**Table of maximum zone-centre phonon frequency without LO shift and Debye temperature for crystals of four elements**

This table holds calculated values, not measured ones: the maximum zone-centre phonon frequency without LO shift and Debye temperature of 15 crystals of four elements, obtained with MACE-MPA-0 in MACE.

<table>
<tr><th>crystal</th><th>structure</th><th>max. phonon at Γ, no LO shift (cm⁻¹)</th><th>elastic Debye temperature (K)</th></tr>
<tr><td>AlGa7As7P</td><td>Cm</td><td>334.9</td><td>312.5</td></tr>
<tr><td>MgHfAl2O6</td><td>P4/mmm</td><td>841.6</td><td>687.2</td></tr>
<tr><td>Ni2Ru5Si2Ge2</td><td>P3m1</td><td>319.9</td><td>271.9</td></tr>
<tr><td>CaMgAl4O8</td><td>F-43m</td><td>794.8</td><td>657.4</td></tr>
<tr><td>EuZn2AsP</td><td>P3m1</td><td>248.0</td><td>276.0</td></tr>
<tr><td>Hf4VCr2N7</td><td>C2/m</td><td>535.0</td><td>459.6</td></tr>
<tr><td>Fe4NiPd2Pt</td><td>C2/m</td><td>246.9</td><td>370.1</td></tr>
<tr><td>CdSi2SnO7</td><td>C2</td><td>1027.1</td><td>507.2</td></tr>
<tr><td>Al6As4PN</td><td>Pm</td><td>591.2</td><td>383.8</td></tr>
<tr><td>Na2MgSiO4</td><td>C222_1</td><td>908.3</td><td>502.3</td></tr>
<tr><td>MgInAgSe3</td><td>Cm</td><td>264.0</td><td>182.8</td></tr>
<tr><td>ZrHfVN3</td><td>I4mm</td><td>586.1</td><td>523.8</td></tr>
<tr><td>TiCo3Ir3Mo</td><td>P-4m2</td><td>252.2</td><td>445.9</td></tr>
<tr><td>Zr2TiMo2N5</td><td>R-3m</td><td>466.0</td><td>525.7</td></tr>
<tr><td>AlNiCuRh</td><td>Pmm2</td><td>294.3</td><td>381.8</td></tr>
</table>

The highest maximum zone-centre phonon frequency without LO shift in the table belongs to CdSi2SnO7, at 1027.1 cm⁻¹, and the lowest to Fe4NiPd2Pt, at 246.9 cm⁻¹. A higher Debye temperature usually goes with a higher maximum zone-centre phonon frequency without LO shift here. The tendency does not hold for TiCo3Ir3Mo and AlGa7As7P. The Debye temperature of TiCo3Ir3Mo is 445.9 K and that of AlGa7As7P is 312.5 K, but the maximum zone-centre phonon frequency without LO shift of TiCo3Ir3Mo, 252.2 cm⁻¹, is lower than the 334.9 cm⁻¹ of AlGa7As7P.